**Mean nearest-neighbour distance and surface energy of films that contain rhenium**

The table below lists mean nearest-neighbour distance and surface energy for 9 films that contain rhenium, all calculated with PBE in Quantum ESPRESSO.

```
crystal         crystal structure    film  mean nearest-neighbour distance (Å)  surface energy (J/m²)
ReW4(100)                    C2/m  12.9 Å                               2.6302                    3.5
RhRe(110)                  P4/mmm   7.6 Å                               2.5605                    2.8
NbReSi4(100)                 C2/m   4.0 Å                               2.5559                    2.0
Ni4ReMo(100)                 C2/m   7.6 Å                               2.5117                    2.5
ReTeS(001)                  F-43m  10.2 Å                               2.4733                    0.5
Ta2RuRe(110)              Heusler   6.8 Å                               2.7009                    2.6
ReP3(001)                    Pnma   7.8 Å                               2.2984                    1.9
ZrRe2(10-10)             P6_3/mmc  13.7 Å                               2.7226                    2.7
Sr2CoReO6(100)               I4/m  11.2 Å                               2.0011                    0.9
```

The mean nearest-neighbour distance of ZrRe2(10-10) is largest in the table at 2.7226 Å, while that of Sr2CoReO6(100) is smallest at 2.0011 Å. In most cases the crystal with the larger mean nearest-neighbour distance also has the higher surface energy. Not every pair follows it. For Ta2RuRe(110) the mean nearest-neighbour distance is 2.7009 Å and for RhRe(110) it is 2.5605 Å, but the surface energy of Ta2RuRe(110) (2.6 J/m²) is lower than that of RhRe(110) (2.8 J/m²).